The maximum zone-centre phonon frequency without LO shift, heat capacity at 300 K and volume per atom shown here for 13 crystals of space group Pm-3m were obtained by calculation, with PBEsol as the method and VASP as the program.

```
crystal,"max. phonon at Γ, no LO shift (cm⁻¹)",isobaric heat capacity at 300 K (J/(K·mol of atoms)),volume per atom (Å³)
Sr4SeS3,200,24.3,27.50
Sr3BiN,228,24.0,27.79
Ca3BiN,303,23.2,22.81
Y3InC,315,23.0,23.03
Ca3SbN,320,23.0,22.27
Ca3GeN,348,23.5,21.59
Y3PbC,417,23.3,22.90
Lu3InN,448,23.5,19.68
Li3BrO,484,21.2,12.21
Sc3InN,490,22.3,17.27
Sc3InN4,532,19.9,11.57
Hf3TaC4,605,18.9,11.84
Ti3AlB,722,21.0,15.15
```

No crystal in the table exceeds Sr4SeS3 in heat capacity at 300 K, which reaches 24.3 J/(K·mol of atoms) there, and none falls below Hf3TaC4, at 18.9 J/(K·mol of atoms). If we compare the volume per atom with the heat capacity at 300 K, we find that the two rise together for the most part. One exception is Y3InC compared with Ca3GeN. Although the volume per atom of Y3InC is larger, at 23.03 Å³ against 21.59 Å³, its heat capacity at 300 K of 23.0 J/(K·mol of atoms) is lower than the 23.5 J/(K·mol of atoms) of Ca3GeN. Ca3BiN and Lu3InN also fail to follow the pattern. The values 22.81 Å³ and 19.68 Å³ give Ca3BiN the larger volume per atom, but Ca3BiN reaches a heat capacity at 300 K of 23.2 J/(K·mol of atoms), which is lower than the 23.5 J/(K·mol of atoms) of Lu3InN.